# Calculated band gaps for crystals of space group R-3c that contain oxygen

Below are the calculated band gaps of 7 crystals of space group R-3c that contain oxygen. The calculations used PBE as implemented in the unnamed code. The mean atomic mass in the table comes from the formula of each crystal rather than from the calculations.

| crystal | mean atomic mass (u) | band gap (eV) |
|---|---|---|
| V2O3 | 29.98 | 1.64 |
| Ga2O3 | 37.49 | 2.41 |
| Sr3AgIrO6 | 59.90 | 0.31 |
| Ti2O3 | 28.75 | 0.00 |
| InCu3O3 | 50.49 | 0.00 |
| Hg3O2 | 126.75 | 1.40 |
| Mg3O2 | 20.98 | 0.44 |

Sorting the crystals by band gap does not bring any clear order into their mean atomic masses.